### Table of mean nearest-neighbour distance and formation energy for crystals of space group Cm

For 7 crystals of space group Cm, the mean nearest-neighbour distance and formation energy were calculated with PBE, using CP2K, and are summarised in the table. The mean atomic mass is not a result of the calculations but follows from the formula.

```json
[
  {"crystal": "TaNbO5", "mean atomic mass (u)": 51, "mean nearest-neighbour distance (Å)": 1.875, "formation energy (eV/atom)": -2.770},
  {"crystal": "HfCdO3", "mean atomic mass (u)": 68, "mean nearest-neighbour distance (Å)": 2.099, "formation energy (eV/atom)": -2.469},
  {"crystal": "TaAsP", "mean atomic mass (u)": 96, "mean nearest-neighbour distance (Å)": 2.536, "formation energy (eV/atom)": -0.586},
  {"crystal": "Ge2Sb2Se5", "mean atomic mass (u)": 87, "mean nearest-neighbour distance (Å)": 2.662, "formation energy (eV/atom)": -0.208},
  {"crystal": "Ga2In2BiP3", "mean atomic mass (u)": 84, "mean nearest-neighbour distance (Å)": 2.501, "formation energy (eV/atom)": -0.172},
  {"crystal": "Si11C", "mean atomic mass (u)": 27, "mean nearest-neighbour distance (Å)": 2.213, "formation energy (eV/atom)": 0.126},
  {"crystal": "Si3GeC", "mean atomic mass (u)": 34, "mean nearest-neighbour distance (Å)": 2.041, "formation energy (eV/atom)": 0.242}
]
```

Crystals with a higher mean atomic mass tend to have a larger mean nearest-neighbour distance as well, though not without exceptions. An exception is seen for TaNbO5 and Si11C: TaNbO5 has the higher mean atomic mass of the two (51 u against 27 u), yet its mean nearest-neighbour distance is smaller (1.875 Å against 2.213 Å). Of the crystals listed, Ge2Sb2Se5 has the largest mean nearest-neighbour distance, at 2.662 Å, and TaNbO5 the smallest, at 1.875 Å.